## Calculated band gap, work function and surface energy of films that contain antimony

We computed the band gap, work function and surface energy of 8 films that contain antimony with PBEsol in GPAW. The values are listed below.

| crystal | crystal structure | film | band gap (eV) | work function (eV) | surface energy (J/m²) |
|---|---|---|---|---|---|
| Co2SbAsSe2(001) | P2_1 | 5.8 Å | 0.0 | 4.5 | 0.9 |
| SrCu2Sb2(100) | P4/nmm | 4.5 Å | 0.0 | 3.9 | 0.7 |
| NaSnSb(10-10) | P6_3mc | 14.9 Å | 0.0 | 4.2 | 0.6 |
| ZnSnSb2(11-20) | R3m | 8.9 Å | 0.0 | 4.6 | 0.5 |
| In2BiSb(010) | P2_1/m | 7.2 Å | 0.0 | 4.1 | 0.5 |
| GaSb(100) | I-4m2 | 16.3 Å | 0.0 | 4.3 | 0.5 |
| InAlSb2(010) | Cm | 11.2 Å | 0.0 | 4.4 | 0.4 |
| AuSn2Sb2(100) | Aea2 | 9.9 Å | 0.0 | 4.2 | 0.3 |

In this table, the work function and the surface energy show no clear relation to each other. At the two ends of the range in surface energy are Co2SbAsSe2(001), with 0.9 J/m², and AuSn2Sb2(100), with 0.3 J/m².